Listed below are 7 point defects in crystals that contain hydrogen with their defect formation energy and gap between filled and empty levels, calculated in VASP at the PBEsol level.

| crystal | crystal structure | defect | defect formation energy (eV) | gap between filled and empty levels (eV) |
|---|---|---|---|---|
| Cu4HN | P-42m | H vacancy, +1.2% biaxial strain in the (001) plane, cell of 23 atoms | 0.2 | 0.00 |
| NaH2N | Fddd | Na interstitial, cell of 33 atoms | 0.8 | 0.00 |
| YHSe | P-6m2 | Li interstitial, cell of 25 atoms | 0.9 | 0.00 |
| RbMgH3 | cubic perovskite | H vacancy, cell of 39 atoms | 1.3 | 0.02 |
| RbH | rock salt | Cu interstitial, cell of 33 atoms | 1.6 | 0.00 |
| LaYH2O4 | Pm | H interstitial, cell of 33 atoms | 2.1 | 0.97 |
| CsP2H5O8 | P-1 | O vacancy (site 8 of 8), cell of 31 atoms | 3.3 | 5.77 |

The defect formation energy ranges from 0.2 eV for the H vacancy in Cu4HN to 3.3 eV for the O vacancy in CsP2H5O8. The gap between filled and empty levels and the defect formation energy tend to rise together: where the gap between filled and empty levels is larger, the defect formation energy is mostly higher as well. The tendency does not hold for the H vacancy in RbMgH3 compared with the Cu interstitial in RbH. Although the gap between filled and empty levels of the H vacancy in RbMgH3 is larger, at 0.02 eV against 0.00 eV, its defect formation energy of 1.3 eV is lower than the 1.6 eV of the Cu interstitial in RbH. The energies listed are for neutral defects, taking the pure elements as the source and sink of atoms.